## Minimum direct gaps of crystals of three elements

The table gives calculated values of the minimum direct gaps for 9 crystals of three elements. The calculations were done in CP2K with PBE. For the relaxation of the crystal structures, PBEsol was used, a different method from the one behind these values. Unlike the other columns, the mean atomic mass was not calculated in the runs but simply worked out from the formula.

| crystal | minimum direct gap (eV) | mean atomic mass (u) |
|---|---|---|
| Sc3AlN4 (I4/mmm) | 0.3 | 27.23 |
| BaLiBi (P-6m2) | 0.4 | 117.75 |
| YAgTe2 (P-42_1m) | 0.9 | 112.99 |
| VAlO4 (P-42_1m) | 1.0 | 23.65 |
| GaFeO3 (R-3) | 1.0 | 34.71 |
| WSiO5 (I4mm) | 1.8 | 41.70 |
| ZnGeN2 (Pna2_1) | 2.0 | 41.51 |
| NaAgCl2 (R-3m) | 2.6 | 50.44 |
| HfSiO4 (Cmc2_1) | 4.8 | 45.10 |

Among these crystals, the minimum direct gap is largest for HfSiO4 (4.8 eV) and smallest for Sc3AlN4 (0.3 eV). For this set of crystals, the mean atomic mass does not follow the minimum direct gap in any obvious way.